Listed below are the defect formation energy and gap between filled and empty levels of 11 point defects in crystals that contain tin, as obtained from calculations at the PBEsol level with VASP 6.6.1.

| crystal | crystal structure | defect | defect formation energy (eV) | gap between filled and empty levels (eV) |
|---|---|---|---|---|
| Si5Ge5Sn2 | Cm | Si-on-Sn antisite (site 2 of 2), cell of 36 atoms | −0.36 | 0.11 |
| Si11Sn | Cm | Si vacancy (site 3 of 11), cell of 23 atoms | 2.45 | 0.28 |
| Si5SnC6 | Cm | C vacancy (site 3 of 6), cell of 35 atoms | 4.06 | 0.00 |
| Sn3PbO4 | – | Sn vacancy (site 1 of 2), sheet, cell of 31 atoms | 3.03 | 0.30 |
| Ba2ZrSnO6 | I4/m | Zr-on-Ba antisite, cell of 30 atoms | 2.12 | 1.65 |
| Si2Ge3SnN8 | R3m | Sn-on-Si antisite (4-fold site), cell of 28 atoms | 2.32 | 2.33 |
| SiGe2SnO8 | C2 | Si-on-Ge antisite, cell of 24 atoms | −3.49 | 3.02 |
| Si4Ge3Sn | Cm | Sn vacancy, cell of 31 atoms | 2.27 | 0.00 |
| SnC | P6_3mc | Sn-on-C antisite (site 1 of 3), cell of 36 atoms | 4.00 | 0.20 |
| KSnAs | P6_3mc | Li interstitial, cell of 25 atoms | 0.38 | 0.00 |
| ZrHfGeSnO8 | I-4 | H interstitial, cell of 25 atoms | 2.70 | 0.89 |

Crystals that contain oxygen, 4 in number, show a mean gap between filled and empty levels of 1.47 eV, while the others show 0.42 eV. Within this set, the gap between filled and empty levels offers no reliable guide to the defect formation energy. The defects considered carry no charge. Their energies are stated for atoms exchanged with the pure elements.